Computed band gap, density and volume per atom for a set of crystals of space group C2

The table holds band gap, density and volume per atom for 8 crystals of space group C2. The values come from rSCAN calculations run in VASP. The mean atomic mass is not a calculated result. It follows from the formula.

```
crystal     band gap (eV)  density (g/cm³)  mean atomic mass (u)  volume per atom (Å³)
SiO2                 6.51              2.0                  20.0                  17.0
SiGeO4               4.63              2.9                  27.5                  15.5
Si2SnO6              4.07              3.6                  30.1                  14.0
Si3Ge2SnN8           2.81              5.0                  32.9                  11.0
HfSi3Ge2N8           2.51              5.7                  37.1                  10.9
Ge2SnO6              3.26              4.5                  40.0                  14.7
NbMoCN               0.00              8.4                  53.7                  10.6
Ta3NbN4              0.61             13.2                  86.5                  10.9
```

On the whole, as band gap rises, density falls, with some departures. An exception: Ta3NbN4, with band gap 0.61 eV, has a density of 13.2 g/cm³, while NbMoCN, with band gap 0.00 eV, has 8.4 g/cm³. So Ta3NbN4 has the larger band gap, but its density is higher. Mean band gap: 4.62 eV for the 4 crystals that contain oxygen, 1.48 eV for the rest. Band gap ranges from 0.00 eV for NbMoCN to 6.51 eV for SiO2.